For 8 films that contain titanium, we worked out the electron affinity, band gap and ionisation energy. The method was LAK, and the program was VASP. The table shows the values. The structures used here come from an earlier relaxation with PBEsol.

```
crystal           crystal structure                     film  electron affinity (eV)  band gap (eV)  ionisation energy (eV)
TiC(110)                zinc blende                   11.6 Å                     3.3          0.427                   3.722
Ti5Se2O8(001)                     –  12 Å, Se at the surface                     5.6          0.770                   6.406
TiSiO4(110)                    Imm2                    9.7 Å                     5.4          0.999                   6.420
Ti2SeO3(101)                      –  10 Å, Se at the surface                     5.5          1.265                   6.738
MgTiBi2O6(11-20)                R-3                   11.3 Å                     3.5          2.398                   5.902
TiO2(10-11)                  P6_222                    3.9 Å                     4.7          3.114                   7.827
TiGe2O6(001)                     C2                    5.8 Å                     4.3          3.185                   7.502
ZrTiO4(010)                    P2/c                   10.2 Å                     4.7          3.747                   8.411
```

The ionisation energy and the band gap tend to rise together. A crystal with a higher ionisation energy usually has a larger band gap too. TiSiO4(110) does not fit the trend when compared with MgTiBi2O6(11-20). It has the higher ionisation energy of the two (6.420 eV and 5.902 eV). However, its band gap is smaller (0.999 eV and 2.398 eV). ZrTiO4(010) has the largest band gap in the table, at 3.747 eV. TiC(110) has the smallest band gap, at 0.427 eV.